Bulk modulus, mean nearest-neighbour distance and maximum zone-centre phonon frequency without LO shift for a set of crystals of space group R3m

All values in the table are calculated. They cover the bulk modulus, mean nearest-neighbour distance and maximum zone-centre phonon frequency without LO shift of 9 crystals of space group R3m and come from GFN1-xTB runs in tblite 0.8.0.

```
crystal      bulk modulus (GPa)  mean nearest-neighbour distance (Å)  max. phonon at Γ, no LO shift (cm⁻¹)
B4P3N                    192.30                                 1.83                                   933
Si8GeSn                   78.07                                 2.43                                   466
Al8As5P3                  68.26                                 2.40                                   433
Al4GaAs4P                 65.41                                 2.41                                   419
Si3Ge7                    73.37                                 2.48                                   377
AlIn6As3P4                60.92                                 2.55                                   372
Al2In5As3P4               61.02                                 2.51                                   363
Al3Ga2As5                 62.84                                 2.44                                   359
Ga5As2P3                  63.86                                 2.45                                   335
```

The maximum zone-centre phonon frequency without LO shift ranges from 335 cm⁻¹ for Ga5As2P3 to 933 cm⁻¹ for B4P3N. In most cases a crystal with a higher maximum zone-centre phonon frequency without LO shift also has a higher bulk modulus. The tendency does not hold for AlIn6As3P4 against Ga5As2P3: the maximum zone-centre phonon frequency without LO shift is higher for AlIn6As3P4 (372 cm⁻¹ against 335 cm⁻¹), whereas its bulk modulus is lower (60.92 GPa against 63.86 GPa).